The formation energy, density and mean nearest-neighbour distance of 10 crystals that contain hafnium were computed with VASP, using PBEsol, and are shown in the following table. The mean atomic mass in the table is not a result of the calculations. It follows directly from the formula.

| crystal | structure | mean atomic mass (u) | formation energy (eV/atom) | density (g/cm³) | mean nearest-neighbour distance (Å) |
|---|---|---|---|---|---|
| HfW2Si3Ge3 | I4mm | 94.26 | -0.28 | 10.53 | 2.6565 |
| HfSn3S8 | I-42m | 65.92 | -0.55 | 5.18 | 2.4801 |
| Hf2InC | P6_3/mmc | 120.95 | -0.79 | 11.68 | 2.4657 |
| Zr2HfSe6 | I4/mmm | 92.75 | -1.02 | 6.74 | 2.8089 |
| HfTiMoN3 | Imm2 | 60.72 | -1.44 | 9.86 | 2.1341 |
| Zr5Hf3C2N6 | Pm | 68.73 | -1.74 | 9.61 | 2.2627 |
| HfTi2N2O | I4mm | 53.04 | -2.13 | 8.64 | 2.0940 |
| HfHgO3 | R-3c | 85.42 | -2.28 | 11.03 | 2.1099 |
| Ca2HfSnO6 | P4mm | 47.34 | -2.82 | 5.85 | 2.0969 |
| Ca6HfO8 | Fm-3m | 36.46 | -3.21 | 4.26 | 2.2397 |

On the whole, a larger mean nearest-neighbour distance goes together with a higher formation energy in this table. The tendency does not hold for Ca6HfO8 and HfTi2N2O. With 2.2397 Å against 2.0940 Å, Ca6HfO8 has the larger mean nearest-neighbour distance, but with -3.21 eV/atom against -2.13 eV/atom, its formation energy is lower.

Whether each of these crystals can be made is not something these calculations answer. Some of them exist only on paper.